A table of change in volume per atom and distance to the site's neighbours for point defects in crystals that contain germanium

All of the numbers in the following table come from calculations with PBE+D3(BJ), run in CP2K. They give the change in volume per atom and distance to the site's neighbours of 13 point defects in crystals that contain germanium.

```
crystal     crystal structure                      defect  change in volume (%)  mean distance to neighbours (Å)
SiGeSn                   P3m1  Bi-doped, cell of 24 atoms                  3.30                            2.831
Ge3N4                   I-43d   O-doped, cell of 28 atoms                  2.09                            1.953
Si3GeC2                  P3m1  Sb-doped, cell of 24 atoms                  1.98                            2.231
SiGeSn2                  Pmm2                    12.5% Sb                  1.89                            2.780
SnGeSiC                   R3m  Sb-doped, cell of 28 atoms                  0.92                            2.334
Si2GeC                     Cm                     12.5% N                  0.44                            2.066
Si2Ge3SnN8                 Pm                    11.1% Al                  0.37                            1.888
ZnGeN2                   P3m1                      25% Al                  0.27                            1.905
SiGe                     P3m1  As-doped, cell of 36 atoms                  0.19                            2.437
Si2Ge2Sn                  R3m                    8.33% Ga                 -0.25                            2.453
Ge3C                     P3m1  Si-doped, cell of 32 atoms                 -0.61                            2.330
GeSn              zinc blende                    6.25% Al                 -1.46                            2.504
Si4Ge9Sn3                P3m1                       25% B                 -5.17                            2.311
```

For these crystals, the change in volume per atom varies without any clear link to the distance to the site's neighbours. Of all the crystals listed, Bi-doped SiGeSn has the largest change in volume per atom (3.30 %) and Si4Ge9Sn3 with 25% B the smallest (-5.17 %).